Table of densities of states near the Fermi level for crystals that contain palladium

For this report I calculated the densities of states near the Fermi level of 6 crystals that contain palladium with SCAN, using VASP 6.6.1, and the results are collected in the table. The atomic positions and cell shapes come from a relaxation that I had done before with PBE. The mean atomic mass in the table is not a result of my calculations. It follows directly from the formula of each crystal.

```
crystal                mean atomic mass (u)  DOS within 0.2 eV of the Fermi level (states/eV per atom)
DyPdBi (half-Heusler)                 159.3                                                       2.56
Pd2Pt3 (R-3m)                         159.6                                                       1.74
Al4NiPd (P4/mmm)                       45.5                                                       0.44
NiPdSi2 (P2_1/m)                       55.3                                                       0.30
Ni2Pd2Si3Ge (Pm)                       60.9                                                       0.28
K2PdF4 (I4/mmm)                        37.2                                                       0.24
```

When I compared the mean atomic mass with the density of states near the Fermi level, a higher mean atomic mass was most of the time linked to a higher density of states near the Fermi level. For Ni2Pd2Si3Ge and Al4NiPd, the relation is reversed. The mean atomic mass of Ni2Pd2Si3Ge is higher (60.9 u against 45.5 u), but its density of states near the Fermi level is lower (0.28 states/eV per atom against 0.44 states/eV per atom). I split the table into the 3 crystals that contain nickel and the rest. The first group has a mean density of states near the Fermi level of 0.34 states/eV per atom, the second one of 1.51 states/eV per atom.